I calculated the minimum direct gaps of 7 crystals that contain tin with PBE+D2 in Quantum ESPRESSO 7.5, and the table below lists the results. The structures are not relaxed at this level. I took them from a PBE+D3(BJ) relaxation done beforehand. Mean atomic masses follow from the formulas alone.

```
crystal,structure,mean atomic mass (u),minimum direct gap (eV)
SnSe2,CdI2 type,92.2,0.800
Sn2Se3S,Pm,84.4,0.708
SnS2,CdI2 type,60.9,1.695
ZnSnO2,P4mm,54.0,1.805
MgSnO2,P4mm,43.8,1.949
MgSn3O4,Pmm2,55.6,1.839
SnS2,P6_3mc,60.9,1.431
```

Crystals with a larger minimum direct gap mostly have a lower mean atomic mass, though not in every case. One exception is SnSe2: its minimum direct gap is larger than that of Sn2Se3S (0.800 eV against 0.708 eV), yet its mean atomic mass is higher (92.2 u against 84.4 u). MgSnO2 has the largest minimum direct gap in the table (1.949 eV), and Sn2Se3S has the smallest minimum direct gap (0.708 eV).